**Calculated values of elastic constant C12, c-axis lattice thermal conductivity at 300 K and longitudinal speed of sound for crystals of space group R3m**

The table below lists 6 crystals of space group R3m together with their elastic constant C12, c-axis lattice thermal conductivity at 300 K and longitudinal speed of sound, all of which were calculated with PET-MAD-S 1.6 in UPET.

<table>
<tr><th>crystal</th><th>C12 (GPa)</th><th>c-axis lattice thermal conductivity at 300 K (W/(m K))</th><th>longitudinal speed of sound (km/s)</th></tr>
<tr><td>AlGa4As2P3</td><td>42.24</td><td>18.56</td><td>5.56</td></tr>
<tr><td>Al2GaIn2As5</td><td>39.55</td><td>11.20</td><td>4.68</td></tr>
<tr><td>CuGeAsTe</td><td>47.70</td><td>11.24</td><td>4.01</td></tr>
<tr><td>InAlSb2</td><td>31.21</td><td>12.70</td><td>3.91</td></tr>
<tr><td>Zn5Cd2Te7</td><td>31.04</td><td>4.25</td><td>3.53</td></tr>
<tr><td>GeTe</td><td>14.94</td><td>2.78</td><td>3.26</td></tr>
</table>

The two ends of the table in longitudinal speed of sound are AlGa4As2P3, with 5.56 km/s, and GeTe, with 3.26 km/s, the former having the highest longitudinal speed of sound and the latter the lowest longitudinal speed of sound. On the whole, the longitudinal speed of sound and the elastic constant C12 rise together: where the longitudinal speed of sound is higher, the elastic constant C12 is mostly higher too, with some exceptions. AlGa4As2P3 and CuGeAsTe run against this tendency. AlGa4As2P3 has the higher longitudinal speed of sound (5.56 km/s against 4.01 km/s), while its elastic constant C12 of 42.24 GPa is lower than the 47.70 GPa of CuGeAsTe. The 3 crystals that contain arsenic have a mean longitudinal speed of sound of 4.75 km/s, compared with 3.57 km/s for the remaining ones.